Computed minimum direct gaps for crystals that contain molybdenum

This table gives calculated minimum direct gaps for 9 crystals that contain molybdenum. The calculations used GLLB-SC and were run in GPAW 26.7.0. All structures had been relaxed with r2SCAN+D3(BJ) before these calculations. The mean atomic mass comes straight from the formula, not from the calculations.

```
crystal,minimum direct gap (eV),mean atomic mass (u)
MoTeSe (P-6m2),0.690,100.84
WMoSe4 (Pmmn),1.640,99.28
WMoSe3S (Cm),1.750,91.46
WMoSe4 (Cm),1.765,99.28
Mo2SeS3 (P2_1/m),1.795,61.18
W3MoTeS7 (Cm),1.918,83.29
W2MoSe2S4 (Cm),1.919,83.31
W2MoSeS5 (Cm),2.033,78.10
CdMoTeO6 (P-42_1m),4.822,47.99
```

The minimum direct gap mostly goes down as the mean atomic mass goes up. Compare W2MoSe2S4 and Mo2SeS3. The mean atomic mass is 83.31 u for W2MoSe2S4 and 61.18 u for Mo2SeS3, so W2MoSe2S4 has the higher mean atomic mass. Still, its minimum direct gap of 1.919 eV is larger than the 1.795 eV of Mo2SeS3. CdMoTeO6 has the largest minimum direct gap in the table, at 4.822 eV. MoTeSe has the smallest minimum direct gap, at 0.690 eV.

Whether every one of these crystals can actually be made is beyond what these calculations show. Some exist only on paper.